Using SIESTA, the formation energy, band gap, mean nearest-neighbour distance and density were calculated at the optB88-vdW level for 11 crystals that contain lanthanum, and the values are summarised in the following table.

```
crystal            formation energy (eV/atom)  band gap (eV)  mean nearest-neighbour distance (Å)  density (g/cm³)
LaVO4 (I4_1/amd)                       -3.346           2.94                                 1.85              4.5
LaLuAl2O6 (R32)                        -3.633           4.73                                 2.00              7.2
LiLaH2F2 (R3m)                         -2.254           2.55                                 2.09              4.2
CsLaTa2O6 (Fm-3m)                      -3.127           0.00                                 2.22              8.8
La3ScO6 (R3)                           -3.756           3.96                                 2.22              5.8
LaYO3 (C2/m)                           -3.840           3.86                                 2.31              6.0
La2GaCo2As (Imm2)                      -0.592           0.00                                 2.63              7.1
La2GaPt2As (Imm2)                      -1.154           0.00                                 2.75              9.6
LaScIr4 (F-43m)                        -0.736           0.00                                 2.83             14.5
LaAg (CsCl type)                       -0.279           0.00                                 3.29              7.5
LaMg (CsCl type)                       -0.100           0.00                                 3.42              4.4
```

A higher formation energy is, on the whole, accompanied by a larger mean nearest-neighbour distance. The comparison of LaVO4 with LaYO3 runs counter to this trend. Although LaVO4 has the higher formation energy of the two (-3.346 eV/atom against -3.840 eV/atom), its mean nearest-neighbour distance is smaller (1.85 Å against 2.31 Å). Of the crystals considered, LaMg has the largest mean nearest-neighbour distance, at 3.42 Å, whereas LaVO4, at 1.85 Å, has the smallest.